### Crystals that contain aluminium with their computed mean nearest-neighbour distance and density

Listed are 11 crystals that contain aluminium together with their mean nearest-neighbour distance and density. The numbers come from calculations with SevenNet-l3i5, run in SevenNet. The mean atomic mass column is derived from the formula and is not a computed property. Calculations of this kind do not tell whether all of these crystals can be made, and some of them exist only on paper.

| crystal | structure | mean atomic mass (u) | mean nearest-neighbour distance (Å) | density (g/cm³) |
|---|---|---|---|---|
| AlInBi2 | R3m | 139.9 | 2.85 | 6.26 |
| Al3Ga2InSb6 | Cm | 88.8 | 2.70 | 4.75 |
| Al4InSb5 | Cm | 83.2 | 2.71 | 4.40 |
| AlIn2As3 | Imm2 | 80.2 | 2.55 | 4.83 |
| Al2GaIn5As2P6 | Cm | 64.6 | 2.49 | 4.31 |
| V6AlIn | Pm-3 | 55.9 | 2.41 | 6.25 |
| Al2Ni9Ge | P4/mmm | 54.6 | 2.51 | 8.03 |
| AlCu2 | I4/mmm | 51.4 | 2.55 | 6.72 |
| AlFe | CsCl type | 41.4 | 2.49 | 5.81 |
| YAlO3 | P6_3/mmc | 32.8 | 1.95 | 4.50 |
| ScZn2Al3O8 | Cm | 27.5 | 1.92 | 4.32 |

The mean nearest-neighbour distance spans a range from 1.92 Å for ScZn2Al3O8 up to 2.85 Å for AlInBi2, which mark the smallest and largest values in the set. The mean nearest-neighbour distance mostly follows the mean atomic mass. Crystals whose mean atomic mass is higher generally show a larger mean nearest-neighbour distance. Compare Al2GaIn5As2P6 with AlCu2. The mean atomic mass is 64.6 u for Al2GaIn5As2P6 and 51.4 u for AlCu2, so Al2GaIn5As2P6 has the higher mean atomic mass. Even so, its mean nearest-neighbour distance is smaller: 2.49 Å against 2.55 Å.